**Mercury vacancies and their outward shift of the neighbours and maximum gap near the Fermi level**

For 9 mercury vacancies, this entry gives outward shift of the neighbours and maximum gap near the Fermi level as obtained from r2SCAN calculations in VASP 6.6.1.

```
crystal      crystal structure                                      defect  mean outward shift of neighbours (Å)  max. gap near the Fermi level (eV)
HgPbS2                     R3m                Hg vacancy, cell of 27 atoms                                 0.076                               1.499
ZnHgTeS                   P3m1                Hg vacancy, cell of 35 atoms                                -0.137                               0.447
Cd3HgSeS3                 P3m1                Hg vacancy, cell of 31 atoms                                -0.145                               1.105
CdHgS2                   P-4m2                Hg vacancy, cell of 31 atoms                                -0.152                               0.884
ZnHgS2                    P3m1                Hg vacancy, cell of 35 atoms                                -0.232                               1.089
Cd3Hg3Se4S2               P3m1  Hg vacancy (site 2 of 3), cell of 35 atoms                                -0.237                               0.238
MgCdHgTe3                 Imm2                Hg vacancy, cell of 29 atoms                                -0.248                               1.241
Cd2HgTe3                 I-4m2                Hg vacancy, cell of 29 atoms                                -0.251                               0.812
TiHg4GeSe8                  C2  Hg vacancy (site 2 of 3), cell of 27 atoms                                -0.303                               0.918
```

Across these crystals, outward shifts of the neighbours and maximum gaps near the Fermi level vary without evident connection.